**Table of band gap, ionisation energy and electron affinity for films with (10-10) faces**

Below are the band gap, ionisation energy and electron affinity of 9 films with (10-10) faces, all calculated with PW91 in GPAW 26.7.0. The crystal structures were relaxed with PBEsol before these calculations.

| crystal | crystal structure | film | band gap (eV) | ionisation energy (eV) | electron affinity (eV) |
|---|---|---|---|---|---|
| SiO2(10-10) | P3_121 | 5.7 Å | 3.52 | 8.7 | 5.15 |
| LuF3(10-10) | P-3m1 | 16.5 Å | 6.56 | 8.5 | 1.95 |
| Ga5InN6(10-10) | P31m | 14.6 Å | 1.57 | 6.1 | 4.49 |
| ZnO(10-10) | wurtzite | 5.6 Å | 1.36 | 6.0 | 4.61 |
| Al5GaN6(10-10) | P31m | 14.1 Å | 3.01 | 5.9 | 2.90 |
| AlIn5N6(10-10) | P31m | 15.6 Å | 0.58 | 5.4 | 4.81 |
| Al2Ga3InSb6(10-10) | P31m | 19.7 Å | 0.64 | 4.4 | 3.81 |
| InSb(10-10) | wurtzite | 12.0 Å | 0.64 | 4.4 | 3.78 |
| NaSrAs(10-10) | P-62m | 20.2 Å | 0.53 | 2.8 | 2.26 |

- Of all the crystals here, LuF3(10-10) has the largest band gap (6.56 eV) and NaSrAs(10-10) the smallest (0.53 eV).
- There is a tendency for a higher ionisation energy to come with a larger band gap.
- Against this, AlIn5N6(10-10) has a higher ionisation energy than Al2Ga3InSb6(10-10) (5.4 eV against 4.4 eV), while its band gap is smaller: 0.58 eV against 0.64 eV.
- Taking the 4 crystals that contain indium, the mean band gap is 0.86 eV, against 3.00 eV for the rest.